## Films that contain germanium: mean nearest-neighbour distance and surface energy

This table lists the mean nearest-neighbour distance and surface energy of 12 films that contain germanium. All values were calculated with MACE-MPA-0 in MACE.

```
crystal,crystal structure,film,mean nearest-neighbour distance (Å),surface energy (J/m²)
GePbSe2(110),P4/mmm,6.0 Å,2.68,0.03
MoGe2(100),Pnma,6.3 Å,2.62,1.52
ScTaGe4(110),F222,6.7 Å,2.60,1.29
W2Si3Ge(110),P4mm,9.2 Å,2.55,1.75
DyFe2Ge2(100),I4/mmm,4.0 Å,2.55,1.43
CoGe(110),CsCl type,6.1 Å,2.44,0.58
Ni2SiGe(100),P2_1,9.2 Å,2.37,0.72
NiGe(001),Pnma,5.8 Å,2.37,1.21
Si3GeC2(100),Imm2,8.1 Å,1.97,1.30
GeSnO4(100),Cmmm,13.1 Å,1.93,0.95
MgGeO3(001),C2/m,18.7 Å,1.89,0.64
Ge3N4(0001),P6_3/m,4.6 Å,1.80,1.72
```

Sorting by mean nearest-neighbour distance does not put the crystals in any recognisable order of surface energy.